Below are calculated density and mean nearest-neighbour distance for 15 crystals of space group P-6m2. The method throughout is revPBE+D3(BJ), and the code is CP2K. Keep in mind that the mean atomic mass is fixed by the formula and is not an output of the calculations.

\begin{tabular}{lrrr}
\hline
crystal & mean atomic mass (u) & density (g/cm³) & mean nearest-neighbour distance (Å) \\
\hline
Ba2Ag2TeC & 105.0 & 6.510 & 2.82 \\
KCdCO3F & 32.9 & 3.761 & 1.78 \\
InSe & 96.9 & 5.584 & 2.66 \\
Ba2Ag2CS & 89.1 & 6.301 & 2.70 \\
K3BrCl2 & 44.7 & 2.230 & 3.20 \\
SnC3 & 38.7 & 4.370 & 1.85 \\
GaInSe2 & 85.6 & 5.374 & 2.55 \\
AlGaIn2Se6 & 80.0 & 5.492 & 2.56 \\
GaBPN & 31.4 & 3.693 & 1.85 \\
AlGaIn2O6 & 42.2 & 6.104 & 1.97 \\
Na3BrCl2 & 36.6 & 2.575 & 2.85 \\
KSrCO3F & 29.4 & 2.938 & 1.85 \\
Ba2Ag2SeC & 96.9 & 6.515 & 2.74 \\
KCaCO3F & 22.6 & 2.554 & 1.78 \\
Al2SeS & 41.2 & 3.134 & 2.37 \\
\hline
\end{tabular}

There is a rough trend in the table: a higher mean atomic mass mostly comes with a larger mean nearest-neighbour distance. An exception to watch for is GaInSe2. Its mean atomic mass of 85.6 u is above the 36.6 u of Na3BrCl2, and still its mean nearest-neighbour distance (2.55 Å) is smaller than that of Na3BrCl2 (2.85 Å).